### Computed mean nearest-neighbour distance and work function of films with (100) faces

We calculated mean nearest-neighbour distance and work function for 7 films with (100) faces. The method was PBEsol and the program was VASP 6.6.1. The results are collected in the table below.

```
crystal         crystal structure                     film  mean nearest-neighbour distance (Å)  work function (eV)
RbHg2(100)                   Imma                    5.3 Å                                 3.21               2.696
Sn3Pb2Sb5(100)                  –  15 Å, Pb at the surface                                 3.02               4.089
AuPdPt3(100)                    –   8 Å, Au at the surface                                 2.69               5.418
MoGe2(100)                   Pnma                    9.5 Å                                 2.57               4.828
CaPd2As2(100)                   –   9 Å, As at the surface                                 2.57               4.175
Pd2SiGe(100)                 P2_1                    4.9 Å                                 2.46               4.617
VO2(100)                   rutile                    4.5 Å                                 1.79               5.450
```

The mean nearest-neighbour distance is largest for RbHg2(100) (3.21 Å) and smallest for VO2(100) (1.79 Å). On the whole, a larger mean nearest-neighbour distance goes with a smaller work function in this table. A few crystals may not follow this. AuPdPt3(100) and Pd2SiGe(100) go against this tendency. AuPdPt3(100) has the larger mean nearest-neighbour distance of the two (2.69 Å and 2.46 Å), but its work function of 5.418 eV is larger than that of Pd2SiGe(100), which is 4.617 eV.